### Density and volume per atom of crystals of the CsCl type that contain iridium

In the table, 7 crystals of the CsCl type that contain iridium are given with their density and volume per atom, which were obtained from LDA calculations in GPAW. Unlike the other columns, the mean atomic mass follows directly from the formula.

```
crystal  density (g/cm³)  volume per atom (Å³)  mean atomic mass (u)
LuIr              17.245                  17.7                 183.6
YIr               12.387                  18.8                 140.6
GaIr              16.075                  13.5                 131.0
ZnIr              16.442                  13.0                 128.8
ScIr              12.473                  15.8                 118.6
IrSi              14.059                  13.0                 110.2
AlIr              13.885                  13.1                 109.6
```

When the crystals are compared by mean atomic mass, those with the higher values are mostly found to have a larger volume per atom too. ZnIr and AlIr go against this. Although the mean atomic mass of ZnIr (128.8 u) is higher than that of AlIr (109.6 u), a smaller volume per atom is obtained for ZnIr: 13.0 Å³ against 13.1 Å³.